Below are the longitudinal speed of sound and mean nearest-neighbour distance of 12 crystals that contain arsenic. Every value was computed with PET-MAD-S 1.6 using UPET.

| crystal | structure | longitudinal speed of sound (km/s) | mean nearest-neighbour distance (Å) |
|---|---|---|---|
| Hf3As4 | C2/m | 4.29 | 2.64 |
| In6SbAs3P2 | Cm | 4.13 | 2.61 |
| Ga3In4As7 | C2 | 4.27 | 2.52 |
| Al8Sb4AsP3 | I-4m2 | 5.47 | 2.48 |
| Al4GaAs5 | I-4 | 5.48 | 2.46 |
| Zn6AsP3 | R-3m | 5.04 | 2.45 |
| ZnGeAs2 | I-42d | 4.70 | 2.45 |
| AlGa2As2P | P1 | 5.39 | 2.41 |
| AlBSbAs | Pmm2 | 5.47 | 2.28 |
| Al3B2As2P3 | R3m | 7.45 | 2.18 |
| GaBAsP | Pmm2 | 6.65 | 2.15 |
| Al2B4AsP5 | Pmm2 | 8.81 | 2.07 |

There is a general tendency here: where the mean nearest-neighbour distance is larger, the longitudinal speed of sound is usually lower. One exception is Al4GaAs5 against AlGa2As2P: Al4GaAs5 has the larger mean nearest-neighbour distance (2.46 Å against 2.41 Å), yet its longitudinal speed of sound is higher, at 5.48 km/s compared with 5.39 km/s. Of all the entries, Al2B4AsP5 comes out with the highest longitudinal speed of sound (8.81 km/s) and In6SbAs3P2 with the lowest longitudinal speed of sound (4.13 km/s).